**Point defects in crystals that contain oxygen: change in volume per atom and maximum gap near the Fermi level**

Listed here are 7 point defects in crystals that contain oxygen with their change in volume per atom and maximum gap near the Fermi level. I obtained every value from PBEsol calculations run in GPAW.

```
crystal,crystal structure,defect,change in volume (%),max. gap near the Fermi level (eV)
GeO2,P4_2/mnm,"12.5% F, −1.6% biaxial strain in the (001) plane",4.59,0.8
BaSnO2,P4mm,25% In,2.80,0.5
YPO4,I4_1/amd,"As-doped, cell of 36 atoms",1.77,4.5
SiO2,rutile,"12.5% N, +1% biaxial strain in the (001) plane",0.99,3.6
SrTiO3,cubic perovskite,"La-doped, cell of 40 atoms",0.15,2.1
TaNbO5,Immm,"W-doped, cell of 28 atoms",-0.50,1.7
AuBiO3,Ama2,16.7% N,-0.73,0.4
```

In this set, knowing the maximum gap near the Fermi level of a crystal tells little about its change in volume per atom.